**Table of shear modulus, lattice parameter a and Debye temperature for crystals of space group Pmm2 that contain nitrogen**

This table contains 10 crystals of space group Pmm2 that contain nitrogen. Their shear modulus, lattice parameter a and Debye temperature were computed with SevenNet-0 in SevenNet.

| crystal | shear modulus (GPa) | a (Å) | elastic Debye temperature (K) |
|---|---|---|---|
| VWSiN | 48.33 | 2.8464 | 333.87 |
| WMoN2 | 90.12 | 2.8721 | 416.90 |
| ZrHfMo2N4 | 90.52 | 3.0865 | 459.69 |
| HfMoN2 | 112.05 | 2.8572 | 470.69 |
| HfTiMo2N4 | 91.46 | 3.0273 | 477.92 |
| Zr2TaNbN4 | 105.33 | 3.1094 | 500.27 |
| ZrMoN2 | 108.36 | 2.8809 | 550.65 |
| CrMoN2 | 94.89 | 2.7438 | 556.39 |
| NbMoN2 | 114.38 | 2.8865 | 558.07 |
| TiMoN2 | 119.85 | 2.7791 | 637.42 |

Values of Debye temperature extend from 333.87 K, calculated for VWSiN, up to 637.42 K, calculated for TiMoN2. A general tendency is observed for the shear modulus and the Debye temperature to rise together. The tendency is not followed by HfMoN2 and CrMoN2. Although the shear modulus of HfMoN2 is higher (112.05 GPa against 94.89 GPa), its Debye temperature is lower than that of CrMoN2 (470.69 K against 556.39 K). A steady fall of the Debye temperature is found along the series TiMoN2 637.42 K, ZrMoN2 550.65 K, HfMoN2 470.69 K, where only one element changes down a group.